The density, mean nearest-neighbour distance and band gap of 11 crystals that contain selenium, calculated at the PBEsol level with CP2K 2026.2, are listed in the table. The mean atomic mass is not a calculated result but follows directly from the chemical formula.

```
crystal     structure  mean atomic mass (u)  density (g/cm³)  mean nearest-neighbour distance (Å)  band gap (eV)
CuBSe2          I-42d                 58.07            5.678                                2.168            1.4
PdSeS          Pca2_1                 72.48            6.197                                2.307            0.0
Zn4Se3S          P3m1                 66.31            5.021                                2.404            1.2
ZnSe           P6_3mc                 72.18            5.283                                2.450            1.1
TaNbSe5            Pm                 95.53            5.691                                2.499            0.0
Zr3HfSe8         R-3m                 90.33            7.010                                2.674            0.0
LaLuSe3          C2/m                110.16            6.636                                2.780            0.5
Cs2SeBr6        Fm-3m                 91.58            4.409                                2.868            1.6
RbLuSe2          R-3m                104.59            6.019                                2.964            1.7
Sn6Te3Se2S       C2/m                107.09            6.051                                3.033            0.0
SnPbTeSe         P2/m                133.12            7.161                                3.100            0.0
```

As a general tendency, crystals whose band gap is larger have a lower density. One counterexample is found in LaLuSe3, whose band gap is larger than that of TaNbSe5 (0.5 eV against 0.0 eV) while its density is higher (6.636 g/cm³ against 5.691 g/cm³). A similar exception is presented by RbLuSe2 and Zn4Se3S. For RbLuSe2, a larger band gap was calculated (1.7 eV, compared with 1.2 eV for Zn4Se3S), but the density obtained for RbLuSe2 (6.019 g/cm³) is higher than that of Zn4Se3S, which amounts to 5.021 g/cm³.